# Computed formation energy, Debye temperature and estimated Vickers hardness of crystals that contain tin

I ran SevenNet-0 calculations in SevenNet 0.13.0 for 6 crystals that contain tin, and the table collects the resulting formation energy, Debye temperature and estimated Vickers hardness.

<table>
<tr><th>crystal</th><th>structure</th><th>formation energy (eV/atom)</th><th>elastic Debye temperature (K)</th><th>estimated Vickers hardness (GPa)</th></tr>
<tr><td>Si3GeSn6</td><td>Cm</td><td>0.114</td><td>191</td><td>2.3</td></tr>
<tr><td>Si2Sn2C</td><td>R3m</td><td>0.626</td><td>214</td><td>2.3</td></tr>
<tr><td>Si5Ge8Sn6C</td><td>Pm</td><td>0.209</td><td>221</td><td>2.7</td></tr>
<tr><td>Si5Ge3Sn2</td><td>Cm</td><td>0.046</td><td>262</td><td>3.2</td></tr>
<tr><td>Si5SnC6</td><td>C2</td><td>-0.070</td><td>771</td><td>16.7</td></tr>
<tr><td>Si7SnC8</td><td>Pm</td><td>-0.086</td><td>804</td><td>17.0</td></tr>
</table>

The highest Debye temperature in the table belongs to Si7SnC8 (804 K), and the lowest to Si3GeSn6 (191 K). On the whole, the Debye temperature rises along with the estimated Vickers hardness: where the estimated Vickers hardness is higher, the Debye temperature is usually higher too.